## Notes on crystals of space group P3 that contain germanium: band gap and lattice parameter a

Below you find the band gap and lattice parameter a for 8 crystals of space group P3 that contain germanium. The numbers are calculated values. We used PBE in GPAW 26.7.0. Mean atomic mass comes straight from the chemical formula, not from the calculations.

| crystal | mean atomic mass (u) | band gap (eV) | a (Å) |
|---|---|---|---|
| ZrSi2GeO8 | 29 | 4.30 | 5.3419 |
| SiGe3O8 | 31 | 3.28 | 5.1718 |
| RbKAl2Ge2O8 | 32 | 3.64 | 5.3743 |
| Si3Ge | 39 | 0.41 | 6.7596 |
| Si5Ge7 | 54 | 0.16 | 6.8726 |
| Pd6SiGe2 | 90 | 0.00 | 6.6802 |
| Ge7Sn5 | 92 | 0.00 | 7.4832 |
| Ge7Pb5 | 129 | 0.00 | 7.6503 |

Among the crystals that contain oxygen, 3 in all, the mean band gap is 3.74 eV. Among the others it is 0.11 eV. In most cases a higher mean atomic mass goes with a smaller band gap. Take RbKAl2Ge2O8 and SiGe3O8. The mean atomic mass of RbKAl2Ge2O8 is higher, 32 u against 31 u. But its band gap is larger, 3.64 eV against 3.28 eV.